Table of distance to the site's neighbours and change in volume per atom for aluminium-doped crystals

For 19 aluminium-doped crystals, I calculated the distance to the site's neighbours and change in volume per atom with r2SCAN in the unnamed code. The results are in the table below.

| crystal | crystal structure | defect | mean distance to neighbours (Å) | change in volume (%) |
|---|---|---|---|---|
| InNi3 | Cu3Au type | Al-doped, cell of 32 atoms | 2.5295 | −1.61 |
| Ba2IrO4 | I4/mmm | Al-doped, cell of 35 atoms | 1.9716 | −0.99 |
| LaGaO3 | R-3c | Al-doped, cell of 40 atoms | 1.9168 | −0.95 |
| Sr3GeO5 | P-43m | Al-doped, cell of 36 atoms | 1.7693 | −0.76 |
| GaCuHg2S4 | I-4 | Al-doped, cell of 32 atoms | 2.3117 | −0.61 |
| Cd4SeS3 | Pmm2 | Al-doped, cell of 32 atoms | 2.2982 | −0.55 |
| CdTe | P3_121 | Al-doped, cell of 24 atoms | 2.7215 | −0.36 |
| CdHg3Te4 | Pmm2 | Al-doped, cell of 32 atoms | 2.6654 | −0.24 |
| Li2GeO3 | Cmc2_1 | Al-doped, cell of 36 atoms | 1.7557 | −0.20 |
| Ti4Co7Ge6 | Im-3m | Al-doped, cell of 34 atoms | 2.4097 | −0.01 |
| GeC | wurtzite | Al-doped, cell of 48 atoms | 2.0018 | 0.08 |
| Si4Sn | R3m | Al-doped, cell of 40 atoms | 2.4473 | 0.43 |
| SiGe | P1 | Al-doped, cell of 48 atoms | 2.4349 | 0.45 |
| RuWSi | P-62m | Al-doped, cell of 27 atoms | 2.4116 | 0.48 |
| ZrHf4Ti2IrSi8 | Pm | Al-doped, cell of 32 atoms | 2.6749 | 0.55 |
| CoNi2Si6 | Immm | Al-doped, cell of 36 atoms | 2.3814 | 0.59 |
| Mg5Zn2O7 | C2/m | Al-doped, cell of 42 atoms | 1.9714 | 0.83 |
| CdSiSnO5 | C2/c | Al-doped, cell of 32 atoms | 1.7566 | 1.17 |
| Cu2ZnSnSe4 | I-4 | Al-doped, cell of 32 atoms | 2.4284 | 2.33 |

Across these crystals, the change in volume per atom and the distance to the site's neighbours vary without any clear relation to each other. The change in volume per atom ranges from −1.61 % for Al-doped InNi3 to 2.33 % for Al-doped Cu2ZnSnSe4.